**Calculated density and volume per atom of crystals of two elements**

This table presents the density and volume per atom of 14 crystals of two elements. The values were computed with PBE using VASP.

| crystal | density (g/cm³) | volume per atom (Å³) |
|---|---|---|
| Hf3C4 (P6/mmm) | 7.8 | 17.82 |
| AlH (NiAs type) | 2.4 | 9.60 |
| Zn2Pb (P-3m1) | 8.4 | 22.31 |
| Ta2Al3 (P-3m1) | 7.5 | 19.68 |
| Ho2O (P6_3/mmc) | 8.7 | 22.05 |
| TeF (Fmmm) | 4.8 | 25.37 |
| TiH5 (P4/nmm) | 1.7 | 8.41 |
| CuGe6 (Im-3m) | 4.7 | 25.45 |
| HgH3 (P6/mmm) | 7.6 | 11.10 |
| RhO (P4/mmm) | 9.4 | 10.51 |
| WS2 (P4/nmm) | 8.4 | 16.33 |
| LiO (NiAs type) | 2.4 | 7.98 |
| Ca3Ge (Cu3Au type) | 2.8 | 28.97 |
| GaAs (Pmmn) | 4.6 | 26.31 |

No clear relation between the volume per atom and the density appears in this table. The density follows directly from two quantities: the mean atomic mass and the volume per atom. Their quotient, in u per Å³, becomes a density in g/cm³ when multiplied by 1.6605. Those 3 crystals in the table that contain hydrogen average 9.70 Å³ in volume per atom, while the others average 20.25 Å³. At the upper end of the range of volumes per atom stands Ca3Ge with 28.97 Å³, and at the lower end LiO with 7.98 Å³.